We calculated the volume per atom, Young's modulus, formation energy and maximum zone-centre phonon frequency without LO shift of 7 crystals that contain terbium with PET-OMat-S, using UPET 0.3.1. The values are collected below.

| crystal | structure | volume per atom (Å³) | Young's modulus (GPa) | formation energy (eV/atom) | max. phonon at Γ, no LO shift (cm⁻¹) |
|---|---|---|---|---|---|
| TbGaAg2 | Heusler | 20.04 | 35.31 | -0.32 | 132.8 |
| TbLuTe2 | R-3m | 28.53 | 59.43 | -1.21 | 147.5 |
| TbYZn4 | P6/mmm | 20.50 | 85.00 | -0.40 | 191.4 |
| TbYGa4 | P6/mmm | 21.16 | 120.76 | -0.65 | 263.4 |
| TbIrSi2 | Immm | 17.95 | 178.67 | -0.95 | 416.8 |
| TbCoAgB2 | I-4m2 | 12.88 | 191.85 | -0.06 | 641.4 |
| TbN | rock salt | 15.10 | 288.38 | -1.73 | 115.2 |

Across the table the Young's modulus ranges from 35.31 GPa for TbGaAg2 to 288.38 GPa for TbN. There is a general tendency for the volume per atom to be smaller in crystals where the Young's modulus is higher. TbYGa4 and TbGaAg2 break the pattern. TbYGa4 has the higher Young's modulus, 120.76 GPa to 35.31 GPa, but its volume per atom is larger, 21.16 Å³ to 20.04 Å³.